Point defects in crystals that contain bromine: change in volume per atom, maximum gap near the Fermi level and distance to the site's neighbours

Table contents: change in volume per atom, maximum gap near the Fermi level and distance to the site's neighbours of 8 point defects in crystals that contain bromine, from rev-vdW-DF2 calculations performed with VASP 6.6.1.

| crystal | crystal structure | defect | change in volume (%) | max. gap near the Fermi level (eV) | mean distance to neighbours (Å) |
|---|---|---|---|---|---|
| InBr | Cmcm | 25% S | −6.74 | 0.43 | 2.93 |
| AuBr | P4_2/ncm | 25% Pt | −5.01 | 0.22 | 2.44 |
| Ga2AsBr | R3m | 14.3% S, −0.5% biaxial strain in the (0001) plane | −2.42 | 1.05 | 2.41 |
| BeBr2 | Ibam | 5% Se | −0.79 | 3.91 | 2.20 |
| Bi2BrClO2 | P4mm | Hf-doped, cell of 24 atoms | −0.63 | 2.51 | 2.09 |
| TiBr3 | R-3 | 12.5% Mn | 0.99 | 0.91 | 2.63 |
| NbBr4 | C2/m | 4.17% Te | 1.28 | 0.66 | 2.71 |
| H6C6Br3N | P2_1/m | I-doped, cell of 32 atoms | 2.05 | 3.35 | 2.12 |

The largest maximum gap near the Fermi level is found for BeBr2 with 5% Se, the smallest maximum gap near the Fermi level for AuBr with 25% Pt. Crystals with a larger maximum gap near the Fermi level tend to have a smaller distance to the site's neighbours. Compared with Hf-doped Bi2BrClO2, BeBr2 with 5% Se has a larger maximum gap near the Fermi level (3.91 eV against 2.51 eV), while its distance to the site's neighbours is larger (2.20 Å against 2.09 Å).